Mean nearest-neighbour distance and surface energy across a set of films that contain silicon

We have now calculated the mean nearest-neighbour distance and surface energy for 14 films that contain silicon, using MACE-MPA-0 in MACE, and the results are collected in the table.

\begin{tabular}{lrrrr}
\hline
crystal & crystal structure & film & mean nearest-neighbour distance (Å) & surface energy (J/m²) \\
\hline
SiO2(0001) & P3\_121 & 7.4 Å & 1.592 & 2.197 \\
W3MoSi8(010) & Cmmm & 11.7 Å & 2.569 & 2.242 \\
PdSi(001) & P2\_13 & 4.9 Å & 2.467 & 0.655 \\
TiSiGe(010) & C2/c & 8.4 Å & 2.589 & 1.447 \\
Si3Ge2SnC2(11-20) & P3m1 & 5.4 Å & 2.070 & 0.727 \\
TiSi(100) & Cmmm & 10.8 Å & 2.624 & 1.803 \\
WSi2(101) & I4/mmm & 12.0 Å & 2.557 & 2.244 \\
Si3GeC2(100) & I-4m2 & 4.9 Å & 1.952 & 1.482 \\
SiGeO4(001) & P2\_1/c & 7.0 Å & 1.711 & 1.523 \\
TiWSi2(100) & Imm2 & 4.6 Å & 2.500 & 2.014 \\
ZnSiO3(001) & C2/m & 5.5 Å & 1.785 & 0.776 \\
Si5Ge4C(11-20) & R3m & 5.6 Å & 2.245 & 0.727 \\
MnCoSi(100) & Pnma & 11.2 Å & 2.316 & 2.268 \\
K2CdSiSe4(100) & I-4 & 11.3 Å & 2.583 & 0.199 \\
\hline
\end{tabular}

TiSi(100) comes out on top for mean nearest-neighbour distance with 2.624 Å, while SiO2(0001) sits at the bottom with 1.592 Å. Put side by side, the mean nearest-neighbour distance and surface energy values show no clear pattern.